For 7 crystals of space group I-42d, the table gives the band gaps as calculated with optB86b-vdW using VASP. Before these calculations, the structures had been relaxed with PBE. The mean atomic mass is not a calculated result but follows from the formula.

\begin{tabular}{lrr}
\hline
crystal & band gap (eV) & mean atomic mass (u) \\
\hline
ZnGeAs2 & 0.000 & 72 \\
Ge2SiN4 & 2.357 & 33 \\
Hf2SiN4 & 1.556 & 63 \\
GaCuSe2 & 0.000 & 73 \\
InAlN2 & 1.310 & 42 \\
LiGaSe2 & 1.937 & 59 \\
ZnGeP2 & 1.131 & 50 \\
\hline
\end{tabular}

For the 3 crystals that contain nitrogen, the mean band gap comes to 1.741 eV. For the others it comes to 0.767 eV. A larger band gap mostly goes with a lower mean atomic mass. Compared with ZnGeP2, Hf2SiN4 has the larger band gap (1.556 eV against 1.131 eV) and still the higher mean atomic mass (63 u against 50 u).